This table gathers band gap and Debye temperature for 13 crystals that contain silicon. All of them came from PBEsol calculations run in VASP.

```json
[
  {"crystal": "SnSiO4", "structure": "C222_1", "band gap (eV)": 2.98, "elastic Debye temperature (K)": 266.6},
  {"crystal": "ZrSi2GeO8", "structure": "C2/m", "band gap (eV)": 2.96, "elastic Debye temperature (K)": 812.5},
  {"crystal": "MgZnSi2S6", "structure": "P1", "band gap (eV)": 2.53, "elastic Debye temperature (K)": 312.0},
  {"crystal": "SiGeSn2O8", "structure": "I-4m2", "band gap (eV)": 1.64, "elastic Debye temperature (K)": 559.1},
  {"crystal": "Mg2SiGeP4", "structure": "I-4", "band gap (eV)": 1.29, "elastic Debye temperature (K)": 410.6},
  {"crystal": "TiSi3O8", "structure": "Pmmm", "band gap (eV)": 1.06, "elastic Debye temperature (K)": 1023.6},
  {"crystal": "SiSnC2", "structure": "P-4m2", "band gap (eV)": 1.05, "elastic Debye temperature (K)": 661.7},
  {"crystal": "CdSiSb2", "structure": "I-42d", "band gap (eV)": 0.20, "elastic Debye temperature (K)": 228.4},
  {"crystal": "WMo2Si6", "structure": "C222", "band gap (eV)": 0.00, "elastic Debye temperature (K)": 637.4},
  {"crystal": "NiSi2", "structure": "fluorite", "band gap (eV)": 0.00, "elastic Debye temperature (K)": 465.4},
  {"crystal": "ScSi", "structure": "Cmcm", "band gap (eV)": 0.00, "elastic Debye temperature (K)": 584.9},
  {"crystal": "ZrCo2Si2", "structure": "I4/mmm", "band gap (eV)": 0.00, "elastic Debye temperature (K)": 587.5},
  {"crystal": "HfMoSi", "structure": "P3m1", "band gap (eV)": 0.00, "elastic Debye temperature (K)": 280.1}
]
```

Across these crystals, the band gap and the Debye temperature appeared to vary independently. Although the band gap of SnSiO4 (2.98 eV) was close to that of ZrSi2GeO8 (2.96 eV), their Debye temperatures differed markedly, at 266.6 K and 812.5 K.